Distance to the site's neighbours and density of states near the Fermi level of point defects in crystals that contain titanium

The table contains 8 point defects in crystals that contain titanium together with their distance to the site's neighbours and density of states near the Fermi level, which were calculated with PBEsol in VASP.

```
crystal	crystal structure	defect	mean distance to neighbours (Å)	DOS within 0.4 eV of the Fermi level (states/eV per atom)
Ti8N5	P-4m2	C-doped, cell of 26 atoms	2.099	0.54
TiWN2	P-6m2	25% C	2.155	0.40
Zr2HfTiN2	Amm2	C-doped, cell of 24 atoms	2.220	0.53
HfTiBN	R3m	25% C	2.221	0.28
TiTaWN3	P3m1	O-doped, cell of 24 atoms	2.225	0.27
Hf2Ti2CN3	P4/mmm	S-doped, cell of 32 atoms	2.395	0.38
TiSi2	Fddd	25% Ga	2.689	0.52
TiSi	Cmmm	Ta-doped, cell of 32 atoms	2.750	0.59
```

The distance to the site's neighbours ranged from 2.099 Å for C-doped Ti8N5 to 2.750 Å for Ta-doped TiSi. I looked for a link between distance to the site's neighbours and density of states near the Fermi level but found none that was clear in these data.